Table of mean nearest-neighbour distance, work function and surface energy for films with (110) faces

I calculated the mean nearest-neighbour distance, work function and surface energy of 13 films with (110) faces with PBEsol, using Quantum ESPRESSO 7.5, and collected the results in the table below.

| crystal | crystal structure | film | mean nearest-neighbour distance (Å) | work function (eV) | surface energy (J/m²) |
|---|---|---|---|---|---|
| YN(110) | rock salt | 5.1 Å | 2.3504 | 2.84 | 2.7 |
| Co2Ni(110) | I4/mmm | 5.2 Å | 2.4043 | 4.93 | 2.9 |
| TiNbCu2(110) | P4mm | 6.6 Å | 2.5273 | 4.47 | 2.2 |
| Mn2ZnAl(110) | P4/mmm | 7.7 Å | 2.5593 | 4.46 | 2.1 |
| SrSi2(110) | I4_1/amd | 7.8 Å | 2.5864 | 3.39 | 0.8 |
| Ti2CuAg(110) | P4mm | 8.9 Å | 2.5953 | 4.42 | 1.9 |
| AlSb(110) | zinc blende | 6.5 Å | 2.6609 | 4.98 | 0.7 |
| W(110) | bcc | 6.7 Å | 2.6756 | 4.93 | 3.7 |
| LiAg(110) | CsCl type | 4.4 Å | 2.7349 | 3.46 | 0.7 |
| LiCdAg2(110) | P4/mmm | 9.1 Å | 2.7530 | 3.82 | 0.8 |
| In2Au(110) | antifluorite | 6.9 Å | 2.8147 | 4.24 | 0.7 |
| InCd(110) | P4/nmm | 6.7 Å | 3.1225 | 4.17 | 0.5 |
| BaCa(110) | CsCl type | 9.8 Å | 3.9181 | 2.55 | 0.4 |

- I see a tendency for crystals with a higher surface energy to have a smaller mean nearest-neighbour distance, with some exceptions.
- Compare W(110) with Mn2ZnAl(110). With 3.7 J/m² against 2.1 J/m², W(110) has a higher surface energy, yet its mean nearest-neighbour distance of 2.6756 Å is larger than the 2.5593 Å of Mn2ZnAl(110).
- I see the same kind of exception for LiCdAg2(110) and AlSb(110). With 0.8 J/m², LiCdAg2(110) has a higher surface energy than AlSb(110) with 0.7 J/m², but its mean nearest-neighbour distance of 2.7530 Å is larger than the 2.6609 Å of AlSb(110).